# Results for crystals of four elements: shear modulus and Poisson's ratio

Using SevenNet, SevenNet-l3i5 calculations were carried out for 8 crystals of four elements. The table holds their calculated shear modulus and Poisson's ratio. The mean atomic mass column followed directly from each formula and was not calculated.

```
crystal     structure  shear modulus (GPa)  mean atomic mass (u)  Poisson's ratio
HfWMo2N4         P2/m                  115                 76.28             0.33
Ba3HfSn2O9       Cmmm                   93                 64.79             0.24
NiPd2Pt2Ge       Pmmm                   23                122.39             0.43
La2AlBiO6         R-3                   42                 60.98             0.33
Hf4SiGeN8        C2/m                   71                 66.20             0.34
Zn4SiGeO8         I-4                   42                 35.02             0.35
Ba2TiMnO6       Fm-3m                   91                 47.35             0.24
TaAlWMo         F-43m                   44                121.93             0.41
```

Where the Poisson's ratio was higher, the shear modulus was usually lower. Against this, HfWMo2N4 had a higher Poisson's ratio than Ba2TiMnO6 (0.33 and 0.24), while its shear modulus was higher (115 GPa and 91 GPa). Of all entries, HfWMo2N4 gave the highest shear modulus (115 GPa) and NiPd2Pt2Ge the lowest (23 GPa). Calculations of this kind left open whether all these crystals can be made. Several of them are known only as computed structures.